Computed Debye temperature and minimum optical phonon frequency for a set of crystals that contain gallium

This table shows the Debye temperature and minimum optical phonon frequency of 11 crystals that contain gallium. None of the values is measured: all were calculated in MACE 0.3.16 with MACE-MPA-0.

```
crystal	elastic Debye temperature (K)	min. optical phonon at Γ (cm⁻¹)
NbGaO4 (I-4m2)	442.2	110.46
TiMnGa2 (Pmmm)	392.9	74.82
Sc2GaN3 (P-3m1)	706.1	103.99
GdGa3O6 (Cm)	370.6	53.21
Al4Ga3As3P4 (R3m)	398.0	41.30
GaIn3As3N (Pmm2)	231.3	39.59
LuGa2InO6 (Cm)	405.5	78.00
GaInS3 (R-3)	266.9	60.42
Al2Ga2Bi2S9 (Pbam)	260.9	-150.34
GaInSb2 (P-4m2)	204.7	50.20
NaGdGa6 (P4/mmm)	245.0	35.09
```

Among the crystals in the table, NbGaO4 has the highest minimum optical phonon frequency (110.46 cm⁻¹), and Al2Ga2Bi2S9 has the lowest minimum optical phonon frequency (-150.34 cm⁻¹). There is a tendency in the table for the Debye temperature to be higher where the minimum optical phonon frequency is higher. We should not read too much into this tendency. For GaInS3 the minimum optical phonon frequency is 60.42 cm⁻¹ and for Al4Ga3As3P4 it is 41.30 cm⁻¹, so GaInS3 has the higher minimum optical phonon frequency. Its Debye temperature, however, is lower, at 266.9 K against 398.0 K. The phonon frequencies below follow the usual convention: imaginary frequencies are written as negative numbers. Any negative value therefore tells us that this form of the structure is not stable. It should be kept in mind that these calculations say nothing about whether every crystal here can be made. Some are known only as calculated structures.